How zinc-doped crystals that contain phosphorus compare in change in volume per atom, distance to the site's neighbours and maximum gap near the Fermi level

The table below lists the change in volume per atom, distance to the site's neighbours and maximum gap near the Fermi level of 10 zinc-doped crystals that contain phosphorus, all calculated with PBEsol in the unnamed code.

| crystal | crystal structure | defect | change in volume (%) | mean distance to neighbours (Å) | max. gap near the Fermi level (eV) |
|---|---|---|---|---|---|
| AlGaIn2P4 | Cm | Zn-doped, −2% biaxial strain in the (001) plane, cell of 32 atoms | 0.13 | 2.34 | 1.272 |
| AlGa2P3 | P3m1 | Zn-doped, cell of 36 atoms | -0.26 | 2.34 | 1.190 |
| Al4Ga3P7 | R3m | Zn-doped, cell of 42 atoms | -0.18 | 2.35 | 1.153 |
| AlIn3P4 | P-42m | Zn-doped, −2.4% biaxial strain in the (001) plane, cell of 32 atoms | -0.14 | 2.36 | 1.152 |
| AlGaInP3 | P3m1 | Zn-doped, cell of 24 atoms | -0.72 | 2.36 | 1.132 |
| Al4Ga2As3P3 | P3m1 | Zn-doped, cell of 48 atoms | -0.20 | 2.38 | 0.989 |
| Al3Sb2P | Imm2 | Zn-doped, cell of 30 atoms | -0.49 | 2.51 | 0.800 |
| Al3In3SbAs3P2 | P31m | Zn-doped, cell of 36 atoms | -0.46 | 2.47 | 0.679 |
| GaIn4P5 | R3m | Zn-doped, cell of 30 atoms | -1.97 | 2.36 | 0.494 |
| AlGaSbP | Cm | Zn-doped, −1.5% biaxial strain in the (10-10) plane, cell of 36 atoms | -0.41 | 2.46 | 0.272 |

As a rule, though not without exceptions, the distance to the site's neighbours is smaller where the maximum gap near the Fermi level is larger. One pair that goes against it is Zn-doped Al4Ga2As3P3 and Zn-doped GaIn4P5. Although Zn-doped Al4Ga2As3P3 has the larger maximum gap near the Fermi level, 0.989 eV compared with 0.494 eV, its distance to the site's neighbours of 2.38 Å is larger than the 2.36 Å of Zn-doped GaIn4P5. Zn-doped Al3Sb2P and Zn-doped AlGaSbP also go against the trend: Zn-doped Al3Sb2P has the larger maximum gap near the Fermi level, 0.800 eV against 0.272 eV, yet its distance to the site's neighbours is larger than that of Zn-doped AlGaSbP, 2.51 Å against 2.46 Å. Of all the crystals listed, Zn-doped AlGaIn2P4 has the largest maximum gap near the Fermi level (1.272 eV) and Zn-doped AlGaSbP the smallest maximum gap near the Fermi level (0.272 eV).